Crystals that contain oxygen: volume per atom and density

Using LAMMPS with rigid-ion Morse, we calculated the volume per atom and density of 13 crystals that contain oxygen. The table summarises these values. The mean atomic mass is not a calculated result. It follows directly from the chemical formula.

| crystal | structure | volume per atom (Å³) | density (g/cm³) | mean atomic mass (u) |
|---|---|---|---|---|
| LiAlO2 | P6_3/mmc | 9.9 | 2.751 | 16.5 |
| Li8SnO6 | R-3 | 8.9 | 3.352 | 18.0 |
| MgTi2O5 | Cmcm | 11.7 | 3.564 | 25.0 |
| ScAlO3 | R3 | 10.1 | 3.948 | 24.0 |
| CaTiO3 | Imma | 11.3 | 4.002 | 27.2 |
| Si2SnO6 | C2/c | 12.2 | 4.088 | 30.1 |
| LiTiFeO4 | Imm2 | 9.8 | 4.218 | 24.9 |
| ZrSi3O8 | C2/m | 9.4 | 4.486 | 25.3 |
| TiGeO4 | Pmn2_1 | 9.9 | 5.145 | 30.7 |
| CaSn2O5 | Cmcm | 14.2 | 5.216 | 44.7 |
| ZrSnO4 | I4_1/amd | 13.5 | 5.629 | 45.7 |
| TiSnO4 | Pnc2 | 11.1 | 5.729 | 38.4 |
| ZnGeO3 | R32 | 9.6 | 6.420 | 37.2 |

- For the density, the two extremes are ZnGeO3, at 6.420 g/cm³, and LiAlO2, at 2.751 g/cm³.
- There is a general tendency for the density to be higher in crystals whose mean atomic mass is higher.
- Not every pair follows this. Although CaTiO3 has a higher mean atomic mass than LiTiFeO4 (27.2 u against 24.9 u), its density is lower (4.002 g/cm³ against 4.218 g/cm³).
- Although the atoms in CaTiO3 are heavier than in LiTiFeO4, the crystal of CaTiO3 is less dense. The volumes per atom explain this completely: 11.3 Å³ for CaTiO3 and 9.8 Å³ for LiTiFeO4. Since density depends only on mass and volume per atom, the larger volume decides the matter.
- If we separate out the 3 crystals that contain lithium, their density averages 3.440 g/cm³. For the rest, the average is 4.823 g/cm³.